This covers 9 crystals that contain iron. For each one the table gives formation energy, density, density of states near the Fermi level and mean nearest-neighbour distance, calculated with PBEsol in VASP.

```
crystal                    formation energy (eV/atom)  density (g/cm³)  DOS within 0.2 eV of the Fermi level (states/eV per atom)  mean nearest-neighbour distance (Å)
Sc2AlFeO6 (Fm-3m)                             -2.4678             4.71                                                        0.3                                1.956
Li2FeCuO4 (I-4m2)                             -1.4199             4.87                                                        0.6                                1.945
InFeO3 (cubic perovskite)                     -1.1079             6.95                                                        0.4                                2.024
Fe3CoSe2S2 (Pm)                               -0.3677             7.13                                                        0.8                                2.196
Fe2GeO (Cmmm)                                 -0.2997             7.24                                                        0.7                                2.114
CrAl2FeCo4 (R-3m)                             -0.2911             7.39                                                        0.6                                2.433
CaFePb2O4 (Pmmm)                              -1.3254             7.80                                                        0.3                                2.123
MnGaFeAs (P2_1)                               -0.1828             8.42                                                        0.7                                2.355
ZnFe3 (Cu3Au type)                             0.0415             8.42                                                        0.9                                2.533
```

The mean density of states near the Fermi level is 0.5 states/eV per atom for the 5 crystals that contain oxygen. For all others it is 0.8 states/eV per atom. Formation energy and density of states near the Fermi level tend to go together. Where the formation energy is higher, the density of states near the Fermi level is usually higher too. It doesn't hold for every pair. CrAl2FeCo4 has a formation energy of -0.2911 eV/atom and Fe3CoSe2S2 one of -0.3677 eV/atom. Still, the density of states near the Fermi level of CrAl2FeCo4 (0.6 states/eV per atom) is lower than that of Fe3CoSe2S2 (0.8 states/eV per atom).